### Crystals of space group Cm: minimum direct gaps

For 7 crystals of space group Cm we calculated the minimum direct gaps with LAK, using VASP. The results are collected in the table below. The geometries were taken from earlier relaxations performed with PBEsol. Unlike the other columns, the mean atomic mass is obtained from the formula rather than from the calculations.

| crystal | minimum direct gap (eV) | mean atomic mass (u) |
|---|---|---|
| Ge2SnSe3 | 0.5 | 83.48 |
| Rb2Ge2I3Br3 | 0.5 | 93.66 |
| Zn3PbTe2Se2 | 1.9 | 102.06 |
| Cd2Hg6SeS7 | 0.3 | 108.23 |
| GaInO3 | 2.2 | 46.51 |
| Y2Sc2InN5 | 2.0 | 45.26 |
| Al2GaInO6 | 4.1 | 33.45 |

Values of the minimum direct gap range from 0.3 eV for Cd2Hg6SeS7 to 4.1 eV for Al2GaInO6. Broadly speaking, the mean atomic mass and the minimum direct gap move in opposite directions: where the former is higher, the latter is usually smaller. The comparison of Zn3PbTe2Se2 with Ge2SnSe3 runs counter to this trend. Although Zn3PbTe2Se2 has the higher mean atomic mass of the two (102.06 u against 83.48 u), its minimum direct gap is larger (1.9 eV against 0.5 eV). Separating the table into the 3 crystals that contain indium and the others gives mean minimum direct gaps of 2.8 eV and 0.8 eV respectively.